Computed refractive index, formation energy and linear thermal expansion coefficient at 300 K for crystals that contain cadmium

Using Quantum ESPRESSO, PBEsol calculations were carried out for 6 crystals that contain cadmium. The table holds their calculated refractive index, formation energy and linear thermal expansion coefficient at 300 K.

```
crystal         structure  long-wavelength refractive index  formation energy (eV/atom)  linear thermal expansion at 300 K (×10⁻⁶/K)
MgCdSeS              P3m1                              2.37                       -0.94                                         3.88
CdCl2                Pnnm                              1.98                       -1.11                                        21.69
CdCO3                R-3c                              1.85                       -1.41                                         8.31
CdPb3F8             Pm-3m                              1.83                       -2.30                                        25.09
CdTiO3                R-3                              2.40                       -2.36                                         8.08
CsCdF3   cubic perovskite                              1.64                       -2.45                                        13.81
```

The largest linear thermal expansion coefficient at 300 K in the table belonged to CdPb3F8 (25.09 ×10⁻⁶/K), the smallest to MgCdSeS (3.88 ×10⁻⁶/K). Where the refractive index was higher, the linear thermal expansion coefficient at 300 K was usually smaller. An exception appeared between CdCl2 and CdCO3. The refractive index was 1.98 for CdCl2 and 1.85 for CdCO3, but the linear thermal expansion coefficient at 300 K was 21.69 ×10⁻⁶/K and 8.31 ×10⁻⁶/K, so the linear thermal expansion coefficient at 300 K of CdCl2 was larger. The refractive index hardly differed between CdCO3 (1.85) and CdPb3F8 (1.83), while the linear thermal expansion coefficient at 300 K did: 8.31 ×10⁻⁶/K against 25.09 ×10⁻⁶/K.